# Crystals that contain nitrogen: mean nearest-neighbour distance and density

The table below lists the mean nearest-neighbour distance and density of 13 crystals that contain nitrogen, all calculated with PET-OMat-S in UPET 0.3.1.

| crystal | structure | mean nearest-neighbour distance (Å) | density (g/cm³) |
|---|---|---|---|
| Al2B3P2N3 | Cm | 1.7175 | 3.1 |
| ScB3N4 | P-43m | 1.7017 | 3.5 |
| Sc2AlN3 | C2/c | 2.1388 | 4.1 |
| V3Ga3N8 | P-6 | 1.8131 | 4.3 |
| Ga3P2N | Cc | 2.1235 | 4.6 |
| Sc2Ga3BN6 | Cm | 1.8611 | 4.8 |
| Ti2CN | R-3m | 2.1450 | 5.1 |
| ZnGeN2 | Pmn2_1 | 1.8826 | 5.8 |
| Ga2InN3 | Cmc2_1 | 2.0058 | 6.3 |
| NbN | Cm | 2.1415 | 7.3 |
| YIn3N4 | Pmmm | 2.3604 | 7.5 |
| ZrW2N3 | Immm | 2.1703 | 12.7 |
| Ta4N5 | I4/m | 2.1235 | 13.0 |

A larger mean nearest-neighbour distance usually goes with a higher density in this table. The trend does not hold for Sc2AlN3 and ZnGeN2. Although the mean nearest-neighbour distance of Sc2AlN3 is larger (2.1388 Å compared with 1.8826 Å), its density of 4.1 g/cm³ is lower than the 5.8 g/cm³ of ZnGeN2.

Another exception concerns Ti2CN and Ta4N5. Although the mean nearest-neighbour distance of Ti2CN (2.1450 Å) is larger than that of Ta4N5 (2.1235 Å), the density of Ti2CN (5.1 g/cm³) is lower than that of Ta4N5 (13.0 g/cm³). Of the crystals in the table, 3 contain boron. Their mean density is 3.8 g/cm³, while that of the rest is 7.1 g/cm³. Among the crystals listed, Ta4N5 has the highest density, at 13.0 g/cm³, while Al2B3P2N3 has the lowest, at 3.1 g/cm³.